### Results for point defects in crystals that contain silicon: change in volume per atom and substitution energy

We calculated the change in volume per atom and substitution energy of 8 point defects in crystals that contain silicon with SevenNet-l3i5, using SevenNet. The results are collected in the table.

\begin{tabular}{lrrrr}
\hline
crystal & crystal structure & defect & change in volume (\%) & substitution energy (eV) \\
\hline
SiGeSn2O8 & Cmmm & Al-doped, cell of 24 atoms & -3.75 & -2.60 \\
NiSi2 & fluorite & Co-doped, cell of 24 atoms & -0.88 & -0.51 \\
W3Si4Ge2 & C2/m & Al-doped, cell of 27 atoms & 0.48 & -0.23 \\
Co3RuSi3Ge & R3 & Fe-doped, cell of 32 atoms & -0.91 & 0.13 \\
Si2GeSn & P3m1 & Pb-doped, cell of 36 atoms & 0.70 & 0.75 \\
ThRh2Si2 & I4/mmm & Bi-doped, cell of 25 atoms & 4.16 & 2.26 \\
Si3N4 & I-43d & C-doped, cell of 28 atoms & 1.23 & 3.17 \\
SiGeN2O & Cc & Br-doped, cell of 30 atoms & 4.09 & 3.95 \\
\hline
\end{tabular}

Of the crystals in the table, Br-doped SiGeN2O had the highest substitution energy (3.95 eV) and Al-doped SiGeSn2O8 the lowest substitution energy (−2.60 eV). As a tendency, a larger change in volume per atom went with a higher substitution energy in this table. Co-doped NiSi2 and Fe-doped Co3RuSi3Ge went against the tendency. The change in volume per atom was larger for Co-doped NiSi2 (−0.88 %) than for Fe-doped Co3RuSi3Ge (−0.91 %), while the substitution energy of Co-doped NiSi2 (−0.51 eV) was lower than that of Fe-doped Co3RuSi3Ge (0.13 eV).

All defects were treated as neutral. Their energies refer to atoms exchanged with the pure elements.